## Point defects in crystals that contain selenium: maximum shift of a host atom and defect formation energy

The table below gives maximum shift of a host atom and defect formation energy for 8 point defects in crystals that contain selenium, calculated with LDA using Quantum ESPRESSO 7.5.

```
crystal      crystal structure                                                                         defect  max. shift of a host atom (Å)  defect formation energy (eV)
MoSeS                   P6_3mc                                                   Se vacancy, cell of 23 atoms                          0.049                         2.866
MoTeSe                   P-3m1  Te-on-Se antisite, +1.2% biaxial strain in the (0001) plane, cell of 24 atoms                          0.059                         0.513
Cd2SeS                  Pmn2_1                                             Se-on-S antisite, cell of 32 atoms                          0.090                         0.293
NbSe2                        –                                            Nb vacancy, sheet, cell of 35 atoms                          0.107                         2.676
Sn2Pb3TeSe4               I4mm                    Te-on-Pb antisite (next to 2 Se and 4 Te), cell of 30 atoms                          0.132                         1.539
Zn4SeS3                   P3m1                                     Zn vacancy (site 4 of 4), cell of 31 atoms                          0.151                         3.880
CdHgSeS                   P3m1                                                   Hg vacancy, cell of 35 atoms                          0.361                         1.995
Sn6Te2SeS3                C2/m                                               S interstitial, cell of 25 atoms                          0.891                         1.608
```

The defect formation energy ranges from 0.293 eV for the Se-on-S antisite in Cd2SeS to 3.880 eV for the Zn vacancy in Zn4SeS3. The maximum shift of a host atom and the defect formation energy do not follow each other in any clear way here. Of the crystals in the table, 3 contain tellurium. Their defect formation energy averages 1.220 eV, while the other crystals average 2.342 eV.